# Computed shear modulus, Debye temperature and band gap for crystals that contain lithium

Listed are 13 crystals that contain lithium with their shear modulus, Debye temperature and band gap, each calculated with PBEsol in SIESTA 5.4.2.

\begin{tabular}{lrrr}
\hline
crystal & shear modulus (GPa) & elastic Debye temperature (K) & band gap (eV) \\
\hline
NaLi3H4 (Pmmm) & 35 & 889.6 & 3.13 \\
NaLi2P (Heusler) & 32 & 549.0 & 1.34 \\
Li3NbO4 (I-42m) & 30 & 450.0 & 5.21 \\
Li4IN (R-3m) & 24 & 377.6 & 1.71 \\
LiAgO (P4/mmm) & 38 & 363.0 & 0.00 \\
LiCuPt (Imma) & 59 & 328.0 & 0.00 \\
LiZnSb (half-Heusler) & 31 & 296.9 & 0.88 \\
Li3Bi (P6\_3/mmc) & 21 & 257.6 & 0.34 \\
Li4NiHg2Sn (R3m) & 27 & 246.6 & 0.00 \\
LiMg2AlSe4 (I-42m) & 15 & 244.6 & 2.78 \\
Li2InPb (Heusler) & 18 & 197.4 & 0.00 \\
LiBi (P4/mmm) & 15 & 162.2 & 0.00 \\
LiPb (CsCl type) & 13 & 153.5 & 0.00 \\
\hline
\end{tabular}

On the whole, the Debye temperature rises with the shear modulus, though not in every case. A counterexample is LiCuPt, whose shear modulus of 59 GPa is higher than the 32 GPa of NaLi2P, while its Debye temperature, 328.0 K, is lower than the 549.0 K found for NaLi2P. The shear modulus of LiCuPt, 59 GPa, is the highest in the table, and that of LiPb, 13 GPa, is the lowest.